## Data for crystals that contain molybdenum: density and volume per atom

For each of 10 crystals that contain molybdenum, the table gives the density and volume per atom as calculated with PBE in Quantum ESPRESSO. These results do not establish that every crystal listed can be made. Some of the crystals exist only on paper.

| crystal | structure | density (g/cm³) | volume per atom (Å³) |
|---|---|---|---|
| ZrRuMo4N6 | P3m1 | 8.8 | 10.4 |
| HfNb2Mo2C5 | Imm2 | 9.2 | 11.1 |
| Ti3Mo3C5 | Cm | 6.7 | 11.1 |
| AgMo2BiO8 | I-4 | 6.3 | 13.9 |
| ZrMoSi4 | P2 | 5.5 | 15.0 |
| Mo5Ge3 | I4/mcm | 9.5 | 15.2 |
| Ti3Mo3Si5 | Cm | 5.7 | 15.3 |
| Al5Mo | R-3c | 4.1 | 15.5 |
| NbWMo6 | Pmmm | 11.0 | 16.0 |
| NbWMo | P-3m1 | 12.5 | 16.5 |

NbWMo has the largest volume per atom in the table, 16.5 Å³. The smallest is that of ZrRuMo4N6, 10.4 Å³. No clear relation between volume per atom and density appears in this table. Dividing the mean atomic mass in u by the volume per atom in Å³ and multiplying by 1.6605 yields the density in g/cm³. Mo5Ge3 (volume per atom 15.2 Å³) and Ti3Mo3Si5 (volume per atom 15.3 Å³) are nearly equal in volume per atom but not in density, which is 9.5 g/cm³ for Mo5Ge3 and 5.7 g/cm³ for Ti3Mo3Si5.